Data set on point defects in crystals that contain tantalum, with substitution energy and density of states near the Fermi level

For 10 point defects in crystals that contain tantalum, substitution energy and density of states near the Fermi level were calculated with LDA in VASP 6.6.1 and are given in the table.

| crystal | crystal structure | defect | substitution energy (eV) | DOS within 0.4 eV of the Fermi level (states/eV per atom) |
|---|---|---|---|---|
| TaVC2 | R-3m | W-doped, cell of 28 atoms | 1.443 | 0.429 |
| TiTaAl6 | Cmmm | Cd-doped, +1.5% biaxial strain in the (001) plane, cell of 32 atoms | 1.128 | 0.345 |
| HfTaC2 | P4/mmm | B-doped, cell of 32 atoms | 0.338 | 0.242 |
| TaWMo3P5 | P3m1 | As-doped, cell of 40 atoms | 0.945 | 0.406 |
| TiTa3C3 | R3m | Nb-doped, cell of 28 atoms | 0.026 | 0.429 |
| Ta2Si | Ibam | Ga-doped, −1% biaxial strain in the (100) plane, cell of 24 atoms | 0.935 | 0.579 |
| Ta2Nb4C3 | Cm | Hf-doped, cell of 27 atoms | -0.048 | 0.474 |
| TiTaNbC3 | P3m1 | Sn-doped, cell of 24 atoms | 5.920 | 0.308 |
| YTaC2 | R-3m | Hf-doped, cell of 28 atoms | -0.054 | 0.202 |
| TaNbCN | R3m | P-doped, cell of 28 atoms | 2.129 | 0.383 |

Sorting by density of states near the Fermi level gave no clear order in substitution energy. The highest substitution energy was found for Sn-doped TiTaNbC3, at 5.920 eV. The lowest substitution energy was that of Hf-doped YTaC2, at -0.054 eV. All defects were treated as neutral, with energies referred to atoms exchanged with the pure elements.